For 14 crystals of two elements, the band gap, volume per atom and formation energy were computed at the rVV10 level in the unnamed plane-wave code and are listed here.

```
crystal	structure	band gap (eV)	volume per atom (Å³)	formation energy (eV/atom)
Bi3As	Cm	0.000	33.18	0.064
Sb2Se3	Pnma	0.749	28.86	-0.247
Al2Se5	C2/m	1.099	25.70	-0.573
SnS	Cmcm	0.509	25.37	-0.605
CuTe	Pmmn	0.000	23.74	-0.006
SnS2	CdI2 type	0.991	23.59	-0.497
GeP	C2/m	0.383	22.04	-0.016
WSe2	Pmn2_1	0.000	21.95	-0.383
PdSe2	CdI2 type	0.000	21.05	-0.263
CdO	rock salt	0.000	13.66	-1.193
MoO3	Pnma	1.852	12.92	-2.086
AlN	P-6m2	1.870	12.87	-1.091
PtO2	CdI2 type	1.208	11.94	-0.614
LiF2	Cmce	0.000	9.69	-2.006
```

The formation energy ranged from −2.086 eV/atom for MoO3 to 0.064 eV/atom for Bi3As. As a tendency, a larger volume per atom went with a higher formation energy in this table. Comparing Al2Se5 with GeP gave an exception. Al2Se5 had a larger volume per atom, 25.70 Å³ against 22.04 Å³, and still a formation energy that was lower, −0.573 eV/atom against −0.016 eV/atom. Likewise, SnS had a larger volume per atom than PdSe2, 25.37 Å³ as opposed to 21.05 Å³, while the formation energy of SnS was lower than that of PdSe2, −0.605 eV/atom as opposed to −0.263 eV/atom. With almost equal volumes per atom (12.92 Å³ and 12.87 Å³), MoO3 and AlN still came out with clearly different formation energies, −2.086 eV/atom and −1.091 eV/atom. Taking only the 3 crystals that contain oxygen gave a mean formation energy of −1.298 eV/atom. The other crystals averaged −0.511 eV/atom.